Computed values for crystals of three elements: Poisson's ratio and maximum zone-centre phonon frequency without LO shift

The table below lists the Poisson's ratio and maximum zone-centre phonon frequency without LO shift of 9 crystals of three elements, all calculated with MACE-MPA-0 in MACE 0.3.16.

| crystal | Poisson's ratio | max. phonon at Γ, no LO shift (cm⁻¹) |
|---|---|---|
| HfTa2C3 (P-3m1) | 0.23 | 636 |
| KVO2 (P4/mmm) | 0.24 | 655 |
| Al5CoRu4 (P4/mmm) | 0.24 | 331 |
| CrFeRh2 (Pmmm) | 0.27 | 208 |
| ZrHfB2 (P4/mmm) | 0.28 | 339 |
| YTaO4 (P2_1) | 0.29 | 761 |
| Sc2TeO2 (I4/mmm) | 0.30 | 529 |
| NiCu2Ir (P3m1) | 0.33 | 258 |
| TaNb3N4 (Pm-3m) | 0.43 | 412 |

In this table, the maximum zone-centre phonon frequency without LO shift and the Poisson's ratio show no clear relation to each other.